## Crystals of space group P2/m: band gaps

Using MS2 in VASP 6.6.1, we obtained the band gaps of 7 crystals of space group P2/m. The table shows them. The structures come from an earlier relaxation with PBE. The mean atomic mass comes from the chemical formula, not from the calculations.

\begin{tabular}{lrr}
\hline
crystal & band gap (eV) & mean atomic mass (u) \\
\hline
Mg5ZnO6 & 3.6 & 23.57 \\
SiGe3O8 & 2.2 & 31.16 \\
Mg5HgO6 & 1.5 & 34.84 \\
Sc6AlInN8 & 0.9 & 32.72 \\
AlNiCu2 & 0.0 & 53.19 \\
Mn3FeSb4 & 0.0 & 88.46 \\
Ta3Nb2Ru5 & 0.0 & 123.40 \\
\hline
\end{tabular}

On average, the band gap is 2.4 eV for the 3 crystals that contain oxygen. For the rest, it is 0.2 eV. A trend links the two properties. When the band gap is larger, the mean atomic mass is usually lower. An exception is Mg5HgO6. Its band gap of 1.5 eV is larger than the 0.9 eV of Sc6AlInN8. Its mean atomic mass of 34.84 u is higher than the 32.72 u of Sc6AlInN8.